Using VASP at the LDA level, we obtain the density, mean nearest-neighbour distance and electronic permittivity for 6 crystals that contain titanium. The table below summarizes them. The column of mean atomic masses follows from the formulas and owes nothing to the calculations.

```
crystal        structure  density (g/cm³)  mean nearest-neighbour distance (Å)  mean atomic mass (u)  electronic relative permittivity
TiPtSn      half-Heusler             10.5                                 2.65                   121                            19.929
TiPtSi      half-Heusler              9.2                                 2.52                    90                            18.129
SrHfTiPbO6           I-4              8.3                                 2.09                    62                             6.352
SrTiO3            I4/mcm              5.3                                 2.07                    37                             6.387
ZrTiO4             I-4m2              4.5                                 1.96                    34                             5.615
HfTiO4          I4_1/amd              6.9                                 1.83                    48                             5.045
```

Every crystal holds the same place whether we order the table by the mean atomic mass or by the density. For the density, TiPtSn marks the upper end of the table at 10.5 g/cm³, and ZrTiO4 marks the lower end at 4.5 g/cm³.